This table gives calculated values of the density, electron mean free path at 300 K and Drude plasma energy for 7 crystals that contain gold, obtained with PBEsol in the unnamed code.

<table>
<tr><th>crystal</th><th>structure</th><th>density (g/cm³)</th><th>electron mean free path at 300 K (nm)</th><th>Drude plasma energy (eV)</th></tr>
<tr><td>InAu2SnSb</td><td>P3m1</td><td>10.43</td><td>5</td><td>7.40</td></tr>
<tr><td>MgScAu2</td><td>Heusler</td><td>10.67</td><td>8</td><td>6.53</td></tr>
<tr><td>In2Au</td><td>P4/mmm</td><td>10.45</td><td>8</td><td>6.91</td></tr>
<tr><td>AgAu2Sn</td><td>P4/mmm</td><td>13.78</td><td>11</td><td>6.97</td></tr>
<tr><td>BaAu2</td><td>P6/mmm</td><td>10.82</td><td>12</td><td>4.22</td></tr>
<tr><td>Au3Pd</td><td>Cu3Au type</td><td>17.72</td><td>41</td><td>7.27</td></tr>
<tr><td>Ag3Au</td><td>I4/mmm</td><td>12.93</td><td>44</td><td>8.41</td></tr>
</table>

In most of the table, where the electron mean free path at 300 K is longer, the density is higher as well. Compare BaAu2 (electron mean free path at 300 K 12 nm, density 10.82 g/cm³) with AgAu2Sn (electron mean free path at 300 K 11 nm, density 13.78 g/cm³). The electron mean free path at 300 K is longer for BaAu2, but the density is lower, contrary to the tendency. No crystal in the table exceeds the electron mean free path at 300 K of Ag3Au, which is 44 nm, and none falls below that of InAu2SnSb, which is 5 nm.